# Computed mean nearest-neighbour distance and density for crystals of space group R3m that contain phosphorus

Using VASP 6.6.1 at the PBE level, I obtained the mean nearest-neighbour distance and density of 8 crystals of space group R3m that contain phosphorus, as listed below. The column of mean atomic mass needs no calculation, since the formula determines it.

| crystal | mean atomic mass (u) | mean nearest-neighbour distance (Å) | density (g/cm³) |
|---|---|---|---|
| BaYbPI | 117.06 | 3.0961 | 5.571 |
| BaYbPBr | 105.31 | 3.0382 | 5.441 |
| In5Sb3P2 | 100.13 | 2.7099 | 5.147 |
| BaYbPCl | 94.20 | 3.0002 | 5.161 |
| In5SbAs2P2 | 90.77 | 2.6419 | 5.087 |
| Ga2Sb3AsP4 | 70.35 | 2.5065 | 3.986 |
| Y2Ni3PCl | 60.05 | 2.3909 | 5.652 |
| In4B3P7 | 50.61 | 2.2140 | 4.260 |

The mean nearest-neighbour distance ranges from 2.2140 Å for In4B3P7 up to 3.0961 Å for BaYbPI. Crystals with a larger mean nearest-neighbour distance mostly have a higher mean atomic mass as well.

One counterexample is BaYbPCl compared with In5Sb3P2. Its mean nearest-neighbour distance is larger (3.0002 Å versus 2.7099 Å), while its mean atomic mass is lower (94.20 u versus 100.13 u). When I follow one element down its group, the mean nearest-neighbour distance increases without exception: BaYbPCl 3.0002 Å, BaYbPBr 3.0382 Å, BaYbPI 3.0961 Å.